We now look at 13 crystals of three elements. Their density and volume per atom, as given below, come from GFN1-xTB calculations carried out in tblite 0.8.0.

```
crystal    structure  density (g/cm³)  volume per atom (Å³)
W3MoS8            Cm              7.3                  17.0
WMoS4           P2/m              6.6                  17.1
Ga3SbN4        P-43m              5.9                  13.6
SiGe4Sn3          R3              5.9                  23.8
Al2In3As5        R3m              5.2                  24.9
Ga4SbAs3       I-42m              5.1                  25.3
In2AsP          P3m1              5.1                  27.2
SiGe5Sn2         I-4              5.1                  25.6
SiGe2C5        I-42m              4.8                  10.1
B2AsP             Cm              4.2                  12.5
GaAl3As4        Amm2              4.2                  22.2
B3AsN2         P-6m2              3.4                  10.9
Al5InP6         P31m              2.7                  22.3
```

For this set of crystals, the density and the volume per atom vary without any clear link between them. To obtain the density in g/cm³, take the mean atomic mass in u, divide it by the volume per atom in Å³, and multiply by 1.6605. Averaged over the 3 crystals that contain phosphorus, the density is 4.0 g/cm³, compared with 5.3 g/cm³ for the remaining crystals.